Table of electron affinity, ionisation energy and band gap for films that contain tin

For 14 films that contain tin, electron affinity, ionisation energy and band gap were computed with LAK, using VASP, and are collected below. The geometries used here come from an earlier relaxation with r2SCAN.

```json
[
  {"crystal": "Sn4PbTe4Se(100)", "crystal structure": "I4/mmm", "film": "8.8 Å", "electron affinity (eV)": 3.80, "ionisation energy (eV)": 4.4, "band gap (eV)": 0.63},
  {"crystal": "PtSnSe(001)", "crystal structure": "P2_13", "film": "9.5 Å", "electron affinity (eV)": 4.49, "ionisation energy (eV)": 5.2, "band gap (eV)": 0.69},
  {"crystal": "SnPbTeSe(100)", "crystal structure": "P4/nmm", "film": "8.8 Å", "electron affinity (eV)": 3.63, "ionisation energy (eV)": 4.4, "band gap (eV)": 0.79},
  {"crystal": "Ge2SnTe2Se(11-20)", "crystal structure": "P3m1", "film": "6.3 Å", "electron affinity (eV)": 4.13, "ionisation energy (eV)": 5.0, "band gap (eV)": 0.84},
  {"crystal": "SrSnTe2(001)", "crystal structure": "–", "film": "13 Å, Sn at the surface", "electron affinity (eV)": 3.82, "ionisation energy (eV)": 4.7, "band gap (eV)": 0.90},
  {"crystal": "SnPbTe2(110)", "crystal structure": "P4/mmm", "film": "6.4 Å", "electron affinity (eV)": 3.17, "ionisation energy (eV)": 4.1, "band gap (eV)": 0.92},
  {"crystal": "Si2Ge3Sn(010)", "crystal structure": "Imm2", "film": "18.2 Å, H-capped", "electron affinity (eV)": 3.29, "ionisation energy (eV)": 4.3, "band gap (eV)": 0.98},
  {"crystal": "SnSe(001)", "crystal structure": "rock salt", "film": "12.0 Å", "electron affinity (eV)": 3.08, "ionisation energy (eV)": 4.2, "band gap (eV)": 1.11},
  {"crystal": "SnO2(001)", "crystal structure": "Pbcn", "film": "10.5 Å", "electron affinity (eV)": 6.43, "ionisation energy (eV)": 7.6, "band gap (eV)": 1.16},
  {"crystal": "SnSeS(110)", "crystal structure": "Imma", "film": "5.3 Å", "electron affinity (eV)": 4.51, "ionisation energy (eV)": 6.0, "band gap (eV)": 1.47},
  {"crystal": "HfSnO4(100)", "crystal structure": "Cmmm", "film": "10.2 Å", "electron affinity (eV)": 5.80, "ionisation energy (eV)": 7.5, "band gap (eV)": 1.75},
  {"crystal": "Ge2SnO6(001)", "crystal structure": "C2/c", "film": "10.6 Å", "electron affinity (eV)": 5.61, "ionisation energy (eV)": 7.5, "band gap (eV)": 1.92},
  {"crystal": "SnSiO4(010)", "crystal structure": "Cmmm", "film": "9.7 Å", "electron affinity (eV)": 5.14, "ionisation energy (eV)": 7.3, "band gap (eV)": 2.13},
  {"crystal": "Si3Sn(11-20)", "crystal structure": "P3m1", "film": "4.0 Å, H-capped", "electron affinity (eV)": 2.44, "ionisation energy (eV)": 5.7, "band gap (eV)": 3.27}
]
```

Sorting by electron affinity roughly sorts by ionisation energy as well, with a larger electron affinity usually meaning a higher ionisation energy. Not every pair follows the tendency. The electron affinity of Sn4PbTe4Se(100) is larger than that of Si3Sn(11-20) (3.80 eV versus 2.44 eV), while its ionisation energy of 4.4 eV is lower than the 5.7 eV of Si3Sn(11-20). Mean ionisation energy: 7.5 eV for the 4 crystals that contain oxygen, 4.8 eV for all others.